Tabulated band gaps of crystals of space group Cm

Calculations with AM05 in SIESTA provided the band gaps of 9 crystals of space group Cm, which are listed in the table below. Structural relaxation preceded these calculations and was performed with r2SCAN. The column with the mean atomic mass is derived from the formula and not from any calculation.

| crystal | band gap (eV) | mean atomic mass (u) |
|---|---|---|
| Nb2AsP | 0.0 | 72.9 |
| Ga6AsN5 | 0.0 | 46.9 |
| Sr2MgCd3Bi2Sb2 | 0.0 | 119.8 |
| NbV3N5 | 0.0 | 35.1 |
| Ga2In4As3P3 | 0.3 | 76.4 |
| Al2Cd3SnO8 | 0.9 | 45.6 |
| Ge3C5 | 1.0 | 34.7 |
| GeC7 | 1.5 | 19.6 |
| Mg3Al2SnO8 | 2.9 | 26.7 |

- For most pairs of crystals, the one with the higher mean atomic mass has the smaller band gap.
- The comparison of Ga2In4As3P3 with NbV3N5 departs from the trend: the mean atomic mass is 76.4 u for Ga2In4As3P3 and 35.1 u for NbV3N5, but the band gap is 0.3 eV and 0.0 eV, so Ga2In4As3P3 has the larger value.
- The mean band gap is 0.1 eV among the 3 crystals that contain arsenic and 1.1 eV among the others.